This table summarizes calculated values of electron affinity and minimum direct gap for 9 films that contain gallium. Each value comes from r2SCAN+D3(BJ), as implemented in the unnamed code. The crystal structures entering these calculations had been relaxed with r2SCAN in a prior step.

| crystal | crystal structure | film | electron affinity (eV) | minimum direct gap (eV) |
|---|---|---|---|---|
| GaIn5N6(10-10) | P31m | 5.2 Å | 4.654 | 0.478 |
| ScGa3C3(11-20) | P-6m2 | 6.9 Å | 3.317 | 0.736 |
| Ga3InSb2As2(11-20) | P3m1 | 10.7 Å | 4.006 | 0.890 |
| AlGa3P2N2(010) | Cm | 5.3 Å | 4.323 | 1.231 |
| Sr2GaSbO6(100) | I4/m | 11.0 Å | 4.660 | 1.594 |
| AlGaIn2Sb4(010) | Cm | 4.5 Å | 3.717 | 1.651 |
| Ga2O3(001) | C2/m | 11.3 Å | 5.297 | 1.797 |
| Al2Ga2GeO8(001) | C2/m | 22.9 Å | 4.801 | 2.200 |
| LuGaO3(11-20) | R3c | 10.8 Å | 3.490 | 3.381 |

There is no evident connection here between the electron affinity and the minimum direct gap. At one end of the range stands Ga2O3(001), with an electron affinity of 5.297 eV, and at the other ScGa3C3(11-20), with 3.317 eV.